Using VASP with LDA, we calculated the band gap, elastic constant C13 and elastic constant C12 of 11 crystals of four elements. The table summarises these values.

| crystal | band gap (eV) | C13 (GPa) | C12 (GPa) |
|---|---|---|---|
| TiTaW2Mo4 (P4/mmm) | 0.0 | 181 | 231 |
| NbW2CN2 (P-6m2) | 0.0 | 216 | 213 |
| SnPbBi2O6 (R3) | 2.0 | 62 | 149 |
| Hf2SiSnO8 (I-4m2) | 3.6 | 153 | 128 |
| Ba2TiRuO6 (P4/mmm) | 0.0 | 128 | 120 |
| CaNbSO2 (P4/mmm) | 0.0 | 41 | 112 |
| ScGaCu2O4 (P-3m1) | 1.3 | 123 | 88 |
| MgCdSeS (R3m) | 1.6 | 42 | 48 |
| Ga4Sb2AsP (I-4) | 0.6 | 49 | 48 |
| Mg2CdHg2S5 (I-4m2) | 0.8 | 58 | 44 |
| Mg2CdHg2Se5 (I-4m2) | 0.4 | 48 | 36 |

Among these crystals, TiTaW2Mo4 has the highest elastic constant C12, at 231 GPa, and Mg2CdHg2Se5 the lowest elastic constant C12, at 36 GPa. Crystals with a higher elastic constant C12 mostly have a higher elastic constant C13 as well, although this is a tendency rather than a strict rule. Compare CaNbSO2 with Mg2CdHg2S5. Although the elastic constant C12 of CaNbSO2 (112 GPa) is higher than that of Mg2CdHg2S5 (44 GPa), the elastic constant C13 of CaNbSO2 (41 GPa) is lower than that of Mg2CdHg2S5 (58 GPa).

One known feature of LDA is that its band gaps are usually smaller than the measured values.